Computed surface energy and band gap of films with (11-20) faces that contain tellurium

We calculated surface energy and band gap for 16 films with (11-20) faces that contain tellurium. The runs used PBEsol in the unnamed code. Results are in the table.

\begin{tabular}{lrrrr}
\hline
crystal & crystal structure & film & surface energy (J/m²) & band gap (eV) \\
\hline
HgCdTe2(11-20) & P3m1 & 4.6 Å & 0.2 & 1.929 \\
Cd2TeSe(11-20) & P3m1 & 11.1 Å & 0.2 & 1.266 \\
GaHgSbTe(11-20) & R3m & 4.4 Å & 0.3 & 1.166 \\
MgZn2Cd2Te5(11-20) & R3m & 8.9 Å & 0.3 & 1.739 \\
MgCdTe2(11-20) & P3m1 & 6.9 Å & 0.3 & 2.188 \\
Zn5Te3S2(11-20) & R3m & 6.1 Å & 0.3 & 1.725 \\
MgZn4Te5(11-20) & R3m & 8.7 Å & 0.3 & 1.939 \\
SnTeSe(11-20) & P3m1 & 10.3 Å & 0.4 & 0.000 \\
CdPbTe2(11-20) & R-3m & 11.2 Å & 0.4 & 0.000 \\
Zn2BeTeSe2(11-20) & P3m1 & 9.9 Å & 0.4 & 1.946 \\
Pb3TeSeS(11-20) & P3m1 & 6.5 Å & 0.5 & 0.518 \\
Ag6TeO6(11-20) & R-3 & 5.1 Å & 0.5 & 0.000 \\
Cd4TeS3(11-20) & R-3m & 5.8 Å & 0.7 & 0.000 \\
NiTe(11-20) & NiAs type & 9.9 Å & 0.7 & 0.000 \\
CrTe(11-20) & NiAs type & 6.1 Å & 0.7 & 0.000 \\
ScTe(11-20) & NiAs type & 10.1 Å & 0.8 & 0.000 \\
\hline
\end{tabular}

In most cases, a higher surface energy goes with a smaller band gap. Zn2BeTeSe2(11-20) and Cd2TeSe(11-20) go against this. Zn2BeTeSe2(11-20) has the higher surface energy (0.4 J/m² against 0.2 J/m²), yet its band gap is larger: 1.946 eV against 1.266 eV.